### Young's modulus and elastic constant C13 of crystals of three elements

We calculate the Young's modulus and elastic constant C13 of 14 crystals of three elements with PET-OMat-S in UPET 0.3.1, and the following table reports the results.

| crystal | structure | Young's modulus (GPa) | C13 (GPa) |
|---|---|---|---|
| Co2NiMo2 | I4/mmm | 165.51 | 179.3 |
| NbIn2Ni9 | P4/mmm | 200.56 | 136.3 |
| In2MoO6 | P-31m | 219.66 | 126.3 |
| GaInO3 | P6_3/mmc | 190.13 | 116.8 |
| NiPdGe | P3m1 | 54.76 | 111.1 |
| Zr4AlN3 | P6_3/mmc | 267.86 | 102.2 |
| Fe3Ni2Rh | P3m1 | 145.22 | 89.4 |
| Ag2PSe | R-3m | 49.22 | 82.2 |
| SrPt2O6 | P-31m | 90.79 | 60.8 |
| CaLaIn2 | I4/mmm | 55.76 | 33.6 |
| Cd3SeS2 | P3m1 | 45.31 | 33.5 |
| Si3Sn3P8 | P-6 | 52.58 | 32.0 |
| MgCd4Te5 | I-4m2 | 34.17 | 29.2 |
| TlFe3Se3 | P6_3/m | 24.99 | 10.3 |

Co2NiMo2 shows the highest elastic constant C13 in the table (179.3 GPa), while TlFe3Se3 shows the lowest (10.3 GPa). As a rule, though not without exception, the crystals with the higher elastic constant C13 also show the higher Young's modulus. Co2NiMo2 and Zr4AlN3 depart from the trend. With an elastic constant C13 of 179.3 GPa, Co2NiMo2 exceeds Zr4AlN3 (102.2 GPa), yet the Young's modulus of Co2NiMo2, 165.51 GPa, is lower than that of Zr4AlN3, 267.86 GPa. NiPdGe and Fe3Ni2Rh form a further exception. NiPdGe has the higher elastic constant C13 (111.1 GPa against 89.4 GPa), but its Young's modulus of 54.76 GPa is lower than the 145.22 GPa of Fe3Ni2Rh. For the 4 crystals that contain nickel, the elastic constant C13 averages 129.0 GPa. The remaining crystals average 62.7 GPa.